Longitudinal speed of sound and density of crystals that contain thorium

For 13 crystals that contain thorium, the longitudinal speed of sound and density listed here come from calculations with SevenNet-0, carried out in SevenNet.

| crystal | structure | longitudinal speed of sound (km/s) | density (g/cm³) |
|---|---|---|---|
| ThYNi4B4C2 | Cmmm | 5.98 | 7.650 |
| ThVB4 | Cmmm | 6.35 | 8.253 |
| ThGeTe | I4/mmm | 3.56 | 8.707 |
| ThMoB4 | Cmmm | 5.77 | 8.989 |
| Th4Se3SO4 | I4mm | 4.34 | 9.165 |
| ThCo2Ge2 | P4/nmm | 4.23 | 9.857 |
| ThRu2Ge2 | I4/mmm | 4.23 | 10.371 |
| Th8Cd3Cu | P422 | 2.86 | 10.726 |
| Th8CdCu3 | P422 | 2.92 | 11.197 |
| ThPb3 | Cu3Au type | 2.51 | 11.854 |
| ThNi2 | cubic Laves | 3.44 | 11.870 |
| ThRh3 | Cu3Au type | 4.17 | 12.656 |
| ThPt3 | Cu3Au type | 3.56 | 17.789 |

At one end of the range stands ThPt3, whose density of 17.789 g/cm³ is the highest here. At the other end is ThYNi4B4C2, with 7.650 g/cm³. Broadly speaking, a higher density goes hand in hand with a lower longitudinal speed of sound in this table. ThRh3 and Th8Cd3Cu go against the tendency: ThRh3 has the higher density of the two (12.656 g/cm³ against 10.726 g/cm³), while its longitudinal speed of sound is higher (4.17 km/s against 2.86 km/s). The 3 crystals in the table that contain boron have a mean density of 8.297 g/cm³, compared with 11.419 g/cm³ for the rest.